The maximum zone-centre phonon frequency without LO shift, minimum optical phonon frequency and volume per atom given below for 11 crystals that contain oxygen come from calculations with MACE-MPA-0 in MACE. The mean atomic mass needs no calculation, as it follows from the formula alone.

| crystal | structure | max. phonon at Γ, no LO shift (cm⁻¹) | min. optical phonon at Γ (cm⁻¹) | volume per atom (Å³) | mean atomic mass (u) |
|---|---|---|---|---|---|
| MgZn3O4 | P-4m2 | 568.0 | 103.3 | 12.367 | 35.6 |
| ZrHf2NbO8 | I-42m | 652.2 | 79.5 | 11.377 | 55.8 |
| ZrHf2NbO8 | Cmmm | 660.6 | 70.1 | 12.801 | 55.8 |
| FeRuBi2O6 | Cm | 549.3 | -41.8 | 13.573 | 67.1 |
| KSn2BiO6 | C2/m | 694.1 | -76.0 | 18.620 | 58.1 |
| KZr2BiO6 | I-42m | 734.4 | -134.9 | 14.229 | 52.7 |
| ZrHfPb2O6 | Fm-3m | 799.7 | -167.5 | 14.630 | 78.0 |
| La4CuPdO8 | C2/m | 759.3 | -186.4 | 15.460 | 61.0 |
| Zr2HfGe3O9 | P-3m1 | 877.1 | -206.9 | 14.794 | 48.2 |
| ZrTiGe2O6 | Fm-3m | 836.7 | -250.5 | 13.030 | 38.0 |
| NaHf2AlO6 | P4/mmm | 812.9 | -325.9 | 13.540 | 50.3 |

Of all the crystals listed, MgZn3O4 has the highest minimum optical phonon frequency (103.3 cm⁻¹) and NaHf2AlO6 the lowest (-325.9 cm⁻¹). The maximum zone-centre phonon frequency without LO shift and the minimum optical phonon frequency broadly move in opposite directions: a higher maximum zone-centre phonon frequency without LO shift usually comes with a lower minimum optical phonon frequency. ZrHf2NbO8 (I-42m) and FeRuBi2O6 run against this tendency. Although the maximum zone-centre phonon frequency without LO shift of ZrHf2NbO8 (I-42m) is higher, 652.2 cm⁻¹ as against 549.3 cm⁻¹, its minimum optical phonon frequency (79.5 cm⁻¹) is higher than that of FeRuBi2O6 (-41.8 cm⁻¹). In the phonon table, negative frequencies stand for imaginary ones, and an imaginary frequency means that the structure is not stable in this form. These calculations do not establish that all the crystals can be made, and some of them exist only on paper.